## The calculated densities of states near the Fermi level of a set of crystals of three elements

Using TPSS in VASP, we calculated the densities of states near the Fermi level of 18 crystals of three elements, and the results are collected in the table below. The crystal structures had already been relaxed with LDA before these calculations were made. The mean atomic mass needs no calculation of this kind, as it follows from the formula alone.

```
crystal	structure	DOS within 0.2 eV of the Fermi level (states/eV per atom)	mean atomic mass (u)
ZrHfN2	P-6m2	0.25	74
Cu3Ag3Sn2	Pmm2	0.25	94
FeHS2	Pnnm	0.28	30
Hg2TeS	R3m	0.06	140
CrFePd6	I4mm	0.89	93
TaNbN2	P-6m2	0.07	75
FeHO2	Pmn2_1	0.26	22
Si3Pb3C2	P3m1	0.40	91
InAu2As	Pmn2_1	0.35	146
In4As3N	Pmm2	0.04	87
InPt2As	Pmn2_1	0.28	145
AlCuPt2	P4/mmm	0.18	120
NbWO4	Cmmm	0.46	57
VCoS4	Cmmm	0.61	40
GeSn2C	Pmn2_1	0.08	81
GePb2C	Pmn2_1	0.14	125
Si3Ge3C2	P3m1	0.21	41
MnGaPt	P6_3/mmc	0.53	107
```

Of all the crystals here, CrFePd6 has the highest density of states near the Fermi level, at 0.89 states/eV per atom, and In4As3N the lowest density of states near the Fermi level, at 0.04 states/eV per atom. Plotting the mean atomic mass against the density of states near the Fermi level for these crystals would give a scatter with no clear trend. A mean density of states near the Fermi level of 0.48 states/eV per atom for the 3 crystals that contain iron compares with 0.26 states/eV per atom for all the others.